### Results for films with (010) faces: band gap, surface energy and ionisation energy

This table gives the band gap, surface energy and ionisation energy for 9 films with (010) faces. The values come from calculations with PBE+D3, done in CP2K 2026.2.

| crystal | crystal structure | film | band gap (eV) | surface energy (J/m²) | ionisation energy (eV) |
|---|---|---|---|---|---|
| Hg3SeS2(010) | Cm | 12.6 Å | 0.46 | 0.31 | 5.5 |
| GeSnO4(010) | Cmmm | 6.6 Å | 1.06 | 1.05 | 7.7 |
| SiGeO4(010) | Pc | 10.2 Å | 3.31 | 1.54 | 8.0 |
| In3Sb2As(010) | Imm2 | 6.9 Å | 0.41 | 0.54 | 4.7 |
| GaIn2Sb3(010) | Imm2 | 13.5 Å | 0.26 | 0.53 | 4.4 |
| SrCO3(010) | Pnma | 10.3 Å | 3.61 | 1.00 | 6.0 |
| CaMgF4(010) | Cmmm | 3.6 Å | 3.68 | 0.82 | 6.8 |
| ZnHg2Te3(010) | Imm2 | 20.6 Å | 0.57 | 0.26 | 4.9 |
| Li2AgBr3(010) | C2/m | 12.0 Å | 2.43 | 0.43 | 5.9 |

The band gap ranges from 0.26 eV for GaIn2Sb3(010) to 3.68 eV for CaMgF4(010). The band gap and the ionisation energy tend to rise together. Where the band gap is larger, the ionisation energy is mostly higher too. SrCO3(010) and GeSnO4(010) go against this tendency. The band gap of SrCO3(010) is larger, 3.61 eV against 1.06 eV. Yet its ionisation energy is lower, 6.0 eV against 7.7 eV. The tendency also fails for CaMgF4(010) and SiGeO4(010). Of the two, CaMgF4(010) has the larger band gap, 3.68 eV against 3.31 eV. Even so, its ionisation energy of 6.8 eV is lower than the value of 8.0 eV for SiGeO4(010).